Below are 9 films that contain silicon. Their electron affinity, minimum direct gap and ionisation energy were computed at the LAK level with VASP. The crystal structures were relaxed beforehand with r2SCAN.

```
crystal         crystal structure              film  electron affinity (eV)  minimum direct gap (eV)  ionisation energy (eV)
BeSiAs2(110)                I-42d             7.5 Å                     4.6                      1.4                     5.5
Si2Ge3Sn(100)              Pmn2_1   8.1 Å, H-capped                     3.1                      1.7                     4.8
SrGaSiH(11-20)               P3m1             8.3 Å                     3.3                      1.0                     4.1
SnSiO4(010)                  Cmmm             9.7 Å                     5.1                      2.2                     7.3
MgSiN2(010)                Pna2_1            16.2 Å                     2.1                      3.8                     5.7
Si5Ge(100)                   Imm2   5.8 Å, H-capped                     3.0                      2.0                     5.1
SiO2(100)                  rutile            10.5 Å                     3.4                      5.7                     9.1
BSi2As(110)                 I-42d             3.6 Å                     4.5                      0.8                     4.9
Si3Sn(11-20)                 P3m1  10.0 Å, H-capped                     3.1                      2.0                     4.8
```

The ionisation energy and the minimum direct gap go roughly hand in hand here. A higher ionisation energy generally comes with a larger minimum direct gap. BeSiAs2(110) and Si3Sn(11-20) run against this tendency. Although BeSiAs2(110) has the higher ionisation energy (5.5 eV, compared with 4.8 eV for Si3Sn(11-20)), its minimum direct gap of 1.4 eV is smaller than the 2.0 eV of Si3Sn(11-20). For SiO2(100) the minimum direct gap is 5.7 eV, the largest value in the table. For BSi2As(110) it is 0.8 eV, the smallest value.